The estimated Vickers hardness and longitudinal speed of sound of 10 crystals of two elements were determined by PET-OMat-S calculations in UPET and are presented below.

```
crystal             estimated Vickers hardness (GPa)  longitudinal speed of sound (km/s)
Si7Sn5 (Cm)                                      5.0                                4.91
Si2Ge (I4_1/amd)                                 8.4                                6.71
InN (wurtzite)                                   8.4                                5.39
SiSn (P2_1)                                      3.8                                3.83
SnC3 (P-4m2)                                    14.9                                7.32
Ge7Sn3 (Imm2)                                    4.9                                4.19
Si7Sn (Pm)                                       7.6                                6.96
SiSn (zinc blende)                               5.5                                4.82
Si7C (Pm)                                        9.7                                8.62
Si9Sn (Cm)                                       7.9                                7.21
```

The longitudinal speed of sound generally follows the estimated Vickers hardness, being higher in crystals whose estimated Vickers hardness is higher. One departure from the trend concerns InN and Si7Sn: the estimated Vickers hardness of InN is higher (8.4 GPa versus 7.6 GPa), yet its longitudinal speed of sound (5.39 km/s) is lower than that of Si7Sn (6.96 km/s). The highest longitudinal speed of sound in the table, 8.62 km/s, belongs to Si7C, and the lowest, 3.83 km/s, to SiSn (P2_1).